Computed minimum direct gaps for crystals of space group Cm

Using PBE in ABINIT, we calculated the minimum direct gaps of 17 crystals of space group Cm, and the results are listed below. Unlike the other columns, the mean atomic mass comes straight from the formula rather than from the calculations.

```
crystal     minimum direct gap (eV)  mean atomic mass (u)
Y2ScBN4                        1.71                  36.2
Al3GaAs3P                      1.39                  50.8
AlInBN3                        0.91                  32.4
Y2AlBN4                        2.21                  34.0
AlInO3                         2.03                  38.0
Al4GaSbP4                      0.70                  42.3
Si7SnC8                        1.69                  25.7
AlGa5N6                        2.08                  38.3
AlGa2N3                        2.41                  34.7
AlGa2P2N                       0.45                  40.4
ScAlO3                         4.43                  24.0
YAlGa4N6                       2.13                  39.9
Ga2InBN4                       1.16                  40.1
GaAlN2                         2.80                  31.2
GaIn2BN4                       0.34                  45.8
AlGa3AsP3                      1.30                  50.5
Al2Ga2As3P                     0.87                  56.1
```

For minimum direct gap, the extremes are ScAlO3 (4.43 eV), with the largest value, and GaIn2BN4 (0.34 eV), with the smallest value. In most cases, the crystals with a larger minimum direct gap show a lower mean atomic mass.

Counterexample: YAlGa4N6, minimum direct gap 2.13 eV, mean atomic mass 39.9 u, against AlInBN3, minimum direct gap 0.91 eV, mean atomic mass 32.4 u. The minimum direct gap is larger for YAlGa4N6, the mean atomic mass higher. Al3GaAs3P and AlGa2P2N are another exception: Al3GaAs3P has the larger minimum direct gap (1.39 eV against 0.45 eV), yet its mean atomic mass is higher (50.8 u against 40.4 u).

Calculations of this kind say nothing about whether all these crystals can be made. Some of them exist only as predictions.